For 12 crystals of four elements, we calculated the minimum direct gap, formation energy and effective hole mass with PBE, using Quantum ESPRESSO 7.5. The results are collected in the table below. The mean atomic mass in the table is not a calculated quantity. It follows directly from the chemical formula.

```
crystal	structure	minimum direct gap (eV)	formation energy (eV/atom)	mean atomic mass (u)	hole mass (mₑ)
Al3In2As3P2	R3m	0.73	-0.388	60	0.2
Sc2Al3GaN6	Cm	1.48	-1.147	27	0.4
YGa2B3N6	P3m1	1.17	-0.331	29	0.6
CaZnCdS3	P3m1	1.53	-1.056	52	0.7
YScAl2O6	P4/mmm	2.10	-3.000	28	0.7
RbLaZr2O6	Amm2	3.54	-3.177	50	1.4
ScZn3InO6	R3m	1.31	-1.886	41	1.5
Si2Ge3SnN8	Pm	2.10	-0.263	36	1.6
LaLuAl2O6	P-3m1	3.73	-3.143	46	1.8
Ti2VAlO8	I-4	1.53	-2.653	25	2.1
Li2TaOF5	P3_1	4.86	-3.113	34	3.3
Ga2In2SiO8	C2/m	1.61	-1.852	40	3.9
```

Li2TaOF5 has the largest minimum direct gap in the table, at 4.86 eV, and Al3In2As3P2 has the smallest minimum direct gap, at 0.73 eV. As a rule, though not a strict one, the formation energy decreases as the minimum direct gap increases. One departure concerns Si2Ge3SnN8 and ScZn3InO6. With 2.10 eV, Si2Ge3SnN8 has a larger minimum direct gap than ScZn3InO6 with 1.31 eV, but its formation energy is higher: -0.263 eV/atom compared with -1.886 eV/atom.